Fermi velocity and density of states near the Fermi level across crystals that contain aluminium

The table below lists Fermi velocity and density of states near the Fermi level for 13 crystals that contain aluminium. These are calculated values, obtained with BLYP using SIESTA 5.4.2. For the structures themselves, a relaxation with PBEsol was done first, and these calculations start from it. The average atomic mass is just a consequence of the composition, so it is not an output of the calculations.

| crystal | structure | mean atomic mass (u) | mean Fermi velocity (×10⁵ m/s) | DOS within 0.2 eV of the Fermi level (states/eV per atom) |
|---|---|---|---|---|
| MnAl | CsCl type | 41.0 | 2.7 | 1.0 |
| AlFe2Co | P4/mmm | 49.4 | 2.5 | 0.9 |
| NbAlCu2 | Heusler | 61.7 | 2.9 | 0.7 |
| AlRu2Mo | P4/mmm | 81.3 | 3.8 | 0.7 |
| TiAlRu2 | P4/mmm | 69.2 | 4.4 | 0.6 |
| AlW2 | Fmmm | 131.6 | 5.7 | 0.5 |
| AlPd2Ge | C222 | 78.1 | 6.0 | 0.4 |
| AlPb | C2/m | 117.1 | 11.1 | 0.4 |
| AlNi | CsCl type | 42.8 | 7.3 | 0.4 |
| AlCu | CsCl type | 45.3 | 9.1 | 0.3 |
| Al2CuRu | P4/mmm | 54.6 | 6.8 | 0.3 |
| Al2CuAg | P-6m2 | 56.3 | 8.7 | 0.3 |
| NbAlRu2 | P4/mmm | 80.5 | 5.3 | 0.2 |

If you compare Fermi velocities and densities of states near the Fermi level, the crystals with the higher Fermi velocities mostly have the lower densities of states near the Fermi level. AlPb goes against this. Its Fermi velocity is higher than that of NbAlRu2 (11.1 ×10⁵ m/s against 5.3 ×10⁵ m/s), yet its density of states near the Fermi level is higher (0.4 states/eV per atom against 0.2 states/eV per atom). The density of states near the Fermi level is highest for MnAl, with 1.0 states/eV per atom, and lowest for NbAlRu2, with 0.2 states/eV per atom.